**Debye temperature, longitudinal speed of sound, formation energy and elastic constant C13 of crystals of three elements**

The table lists Debye temperature, longitudinal speed of sound, formation energy and elastic constant C13 for 8 crystals of three elements, all calculated at the PET-OMAD-S level with UPET.

| crystal | structure | elastic Debye temperature (K) | longitudinal speed of sound (km/s) | formation energy (eV/atom) | C13 (GPa) |
|---|---|---|---|---|---|
| Ga3InSb4 | P-4m2 | 218.6 | 3.71 | -0.1027 | 36 |
| ZrCu2Sb2 | P-3m1 | 244.1 | 3.78 | -0.2412 | 39 |
| In2PN | R3m | 303.2 | 4.83 | 0.0631 | 57 |
| TaWB2 | R-3m | 471.5 | 5.67 | -0.4319 | 187 |
| Zr2Al3Ga3 | I-4m2 | 443.8 | 5.70 | -0.5261 | 57 |
| Ti3GaC2 | P6_3/mmc | 659.4 | 7.59 | -0.8914 | 80 |
| ZrTi4N5 | I4/m | 763.9 | 8.65 | -1.9253 | 104 |
| Ti4CN3 | P4/mmm | 887.7 | 9.65 | -1.7350 | 117 |

Of all entries, Ti4CN3 has the highest Debye temperature (887.7 K) and Ga3InSb4 the lowest (218.6 K). A higher longitudinal speed of sound tends to come with a higher Debye temperature in this set. Compare Zr2Al3Ga3 with TaWB2. The longitudinal speed of sound of Zr2Al3Ga3 is 5.70 km/s, that of TaWB2 5.67 km/s, and yet the Debye temperature of Zr2Al3Ga3 (443.8 K) is lower than that of TaWB2 (471.5 K). Averaged over the 3 crystals that contain titanium, the Debye temperature is 770.3 K, against 336.2 K for the rest.